**Computed effective electron mass and band gap in a set of crystals of four elements**

This table holds calculated effective electron mass and band gap for 18 crystals of four elements. The method was vdW-DF2, and the program SIESTA. Before these calculations, the structures were relaxed with r2SCAN, which is not the method used here. The mean atomic mass requires no calculation of the kind described here. It is fixed by the formula.

```json
[
  {"crystal": "Zn2CdTe2Se", "structure": "Cm", "mean atomic mass (u)": 96, "electron mass (mₑ)": 0.060, "band gap (eV)": 0.59},
  {"crystal": "Al3BAs2P2", "structure": "Pm", "mean atomic mass (u)": 38, "electron mass (mₑ)": 0.390, "band gap (eV)": 0.98},
  {"crystal": "Sc3Al2GaN6", "structure": "Pmm2", "mean atomic mass (u)": 29, "electron mass (mₑ)": 0.404, "band gap (eV)": 1.00},
  {"crystal": "Sc3Al2InN6", "structure": "Pmm2", "mean atomic mass (u)": 32, "electron mass (mₑ)": 0.457, "band gap (eV)": 1.06},
  {"crystal": "YScIn2N4", "structure": "Cm", "mean atomic mass (u)": 52, "electron mass (mₑ)": 0.154, "band gap (eV)": 1.12},
  {"crystal": "Ba3ZrSn2O9", "structure": "P4/mmm", "mean atomic mass (u)": 59, "electron mass (mₑ)": 0.243, "band gap (eV)": 1.32},
  {"crystal": "MgZnCd4S6", "structure": "P3m1", "mean atomic mass (u)": 61, "electron mass (mₑ)": 0.159, "band gap (eV)": 1.45},
  {"crystal": "ScAlIn2N4", "structure": "Cm", "mean atomic mass (u)": 45, "electron mass (mₑ)": 0.198, "band gap (eV)": 1.63},
  {"crystal": "Sc2TaBiO8", "structure": "I-4", "mean atomic mass (u)": 51, "electron mass (mₑ)": 1.573, "band gap (eV)": 1.67},
  {"crystal": "Mg3Zn4CdO8", "structure": "Pm", "mean atomic mass (u)": 36, "electron mass (mₑ)": 0.252, "band gap (eV)": 1.71},
  {"crystal": "Ba3ZrTi2O9", "structure": "Pmm2", "mean atomic mass (u)": 50, "electron mass (mₑ)": 0.762, "band gap (eV)": 2.14},
  {"crystal": "ZrHfTi2O8", "structure": "C2/m", "mean atomic mass (u)": 41, "electron mass (mₑ)": 1.212, "band gap (eV)": 2.18},
  {"crystal": "KNaNb2O6", "structure": "R3", "mean atomic mass (u)": 34, "electron mass (mₑ)": 0.787, "band gap (eV)": 2.37},
  {"crystal": "Y2ScAg3O6", "structure": "C2/m", "mean atomic mass (u)": 54, "electron mass (mₑ)": 0.599, "band gap (eV)": 2.51},
  {"crystal": "NaLiNb2O6", "structure": "R3", "mean atomic mass (u)": 31, "electron mass (mₑ)": 1.359, "band gap (eV)": 3.26},
  {"crystal": "Ba3ZrHf2O9", "structure": "P4/mmm", "mean atomic mass (u)": 67, "electron mass (mₑ)": 0.536, "band gap (eV)": 3.36},
  {"crystal": "Lu2TaNbO8", "structure": "P2", "mean atomic mass (u)": 63, "electron mass (mₑ)": 4.259, "band gap (eV)": 3.49},
  {"crystal": "Sc2TaNbO8", "structure": "P2", "mean atomic mass (u)": 41, "electron mass (mₑ)": 1.892, "band gap (eV)": 3.60}
]
```

Of all entries, Lu2TaNbO8 has the largest effective electron mass (4.259 mₑ) and Zn2CdTe2Se the smallest (0.060 mₑ). The data show that a larger effective electron mass is usually found alongside a larger band gap.

One departure from this concerns Ba3ZrHf2O9 and Sc2TaBiO8. Although the band gap of Ba3ZrHf2O9 is larger, at 3.36 eV against 1.67 eV, its effective electron mass is smaller, at 0.536 mₑ against 1.573 mₑ. A mean effective electron mass of 2.575 mₑ is found for the 3 crystals that contain tantalum, and one of 0.505 mₑ for the others.